Mean nearest-neighbour distance, minimum optical phonon frequency and maximum zone-centre phonon frequency without LO shift computed for a set of crystals that contain indium

The values of mean nearest-neighbour distance, minimum optical phonon frequency and maximum zone-centre phonon frequency without LO shift shown here for 9 crystals that contain indium were obtained from calculations with PBEsol, run in VASP 6.6.1.

\begin{tabular}{lrrr}
\hline
crystal & mean nearest-neighbour distance (Å) & min. optical phonon at Γ (cm⁻¹) & max. phonon at Γ, no LO shift (cm⁻¹) \\
\hline
In2O3 (C2/c) & 2.0867 & 80 & 658 \\
AlGaIn2P4 (Cm) & 2.4082 & 56 & 425 \\
Lu2GaInO6 (R3) & 2.0592 & 121 & 611 \\
ScIn2N3 (P3m1) & 2.1222 & 70 & 615 \\
La2InFeO6 (R-3) & 2.0909 & -25 & 637 \\
Ga2InAsP2 (Imm2) & 2.4027 & 61 & 346 \\
ScAlInN3 (Imm2) & 2.1249 & -99 & 600 \\
LiInC (P6\_3/mmc) & 2.3823 & -216 & 541 \\
Ga4InSbAs4 (R3m) & 2.4881 & 34 & 256 \\
\hline
\end{tabular}

Among these crystals, In2O3 has the highest maximum zone-centre phonon frequency without LO shift, 658 cm⁻¹, and Ga4InSbAs4 has the lowest, 256 cm⁻¹. In most pairs of crystals, the one with the higher maximum zone-centre phonon frequency without LO shift has the smaller mean nearest-neighbour distance.

A departure from this pattern is seen for La2InFeO6 and Lu2GaInO6. Their maximum zone-centre phonon frequencies without LO shift are 637 cm⁻¹ and 611 cm⁻¹, so La2InFeO6 has the higher maximum zone-centre phonon frequency without LO shift, but the mean nearest-neighbour distances are 2.0909 Å and 2.0592 Å, so the mean nearest-neighbour distance of La2InFeO6 is larger. Among the 4 crystals that contain gallium, the maximum zone-centre phonon frequency without LO shift averages 410 cm⁻¹. For the remaining crystals, the average is 610 cm⁻¹. The phonon frequencies are tabulated below. Negative values in the table represent imaginary frequencies, so a structure that shows them is not stable as given.